# Calculated maximum atomic spin moment, maximum gap near the Fermi level and maximum shift of a host atom of point defects in crystals that contain oxygen

This table gives calculated maximum atomic spin moment, maximum gap near the Fermi level and maximum shift of a host atom for 11 point defects in crystals that contain oxygen. The method is r2SCAN+D3(BJ)-ATM, and the calculations were done in the unnamed code.

| crystal | crystal structure | defect | max. spin moment of an atom (μB) | max. gap near the Fermi level (eV) | max. shift of a host atom (Å) |
|---|---|---|---|---|---|
| VClO | Pmmn | Ar interstitial, +1.5% biaxial strain in the (001) plane, cell of 25 atoms | 1.6 | 0.267 | 0.69 |
| GeSnO4 | Cmmm | Sn vacancy, cell of 23 atoms | 0.7 | 1.019 | 0.14 |
| Sr3GeO5 | P-43m | Ge vacancy, cell of 35 atoms | 0.7 | 1.313 | 0.32 |
| ScAlIn2O6 | P-6m2 | Sc vacancy, cell of 39 atoms | 0.7 | 1.672 | 0.63 |
| Zn3TeO6 | R3 | Zn vacancy (site 1 of 3), cell of 39 atoms | 0.2 | 1.821 | 0.23 |
| GeO2 | P3_221 | Ge vacancy, cell of 26 atoms | 0.8 | 1.826 | 0.25 |
| Zr2HfTiO8 | I-4 | Ti vacancy, cell of 47 atoms | 0.8 | 2.202 | 0.17 |
| AlInO3 | R3c | Al vacancy, cell of 39 atoms | 0.5 | 2.624 | 0.38 |
| ZrHf2TiO8 | P-42m | Zr vacancy, cell of 47 atoms | 0.3 | 3.191 | 0.35 |
| Al2O3 | R3m | Al vacancy (5-fold site), cell of 34 atoms | 0.5 | 4.258 | 0.26 |
| MgSiO3 | R3c | Mg vacancy, cell of 39 atoms | 0.3 | 6.104 | 0.16 |

At one end of the maximum shift of a host atom column stands the Ar interstitial in VClO with 0.69 Å. At the other end stands the Sn vacancy in GeSnO4 with 0.14 Å. No clear trend links the maximum shifts of a host atom to the maximum gaps near the Fermi level in these data.